### Computed mean nearest-neighbour distance and surface energy, films with (0001) faces

I used Quantum ESPRESSO 7.5 with PBEsol to calculate the mean nearest-neighbour distance and surface energy of the 10 films with (0001) faces in this table.

| crystal | crystal structure | film | mean nearest-neighbour distance (Å) | surface energy (J/m²) |
|---|---|---|---|---|
| Na3Bi(0001) | P6_3/mmc | 14.4 Å | 3.15 | 0.3 |
| Cd(0001) | hcp | 11.3 Å | 2.94 | 0.3 |
| Sb(0001) | R-3m | 7.4 Å | 2.92 | 0.3 |
| Nb3Te4(0001) | P6_3/m | 3.6 Å | 2.72 | 0.6 |
| InMo3Se3(0001) | P6_3/m | 6.7 Å | 2.63 | 1.0 |
| WSi2(0001) | P6_222 | 8.8 Å | 2.49 | 2.2 |
| VSi2(0001) | P6_422 | 12.6 Å | 2.47 | 2.4 |
| AlP(0001) | R-3m | 6.6 Å | 2.25 | 0.8 |
| Zr3CN(0001) | R-3 | 5.3 Å | 2.11 | 3.0 |
| GeO2(0001) | P3_121 | 9.5 Å | 1.74 | 0.6 |

Sorting by mean nearest-neighbour distance roughly reverses the order by surface energy, since larger mean nearest-neighbour distances tend to come with lower surface energies. WSi2(0001) and GeO2(0001) go against this. WSi2(0001) has the larger mean nearest-neighbour distance of the two, 2.49 Å compared with 1.74 Å, but its surface energy, 2.2 J/m², is higher than the 0.6 J/m² of GeO2(0001). Of all entries, Na3Bi(0001) comes out with the largest mean nearest-neighbour distance (3.15 Å). The smallest mean nearest-neighbour distance is that of GeO2(0001), at 1.74 Å.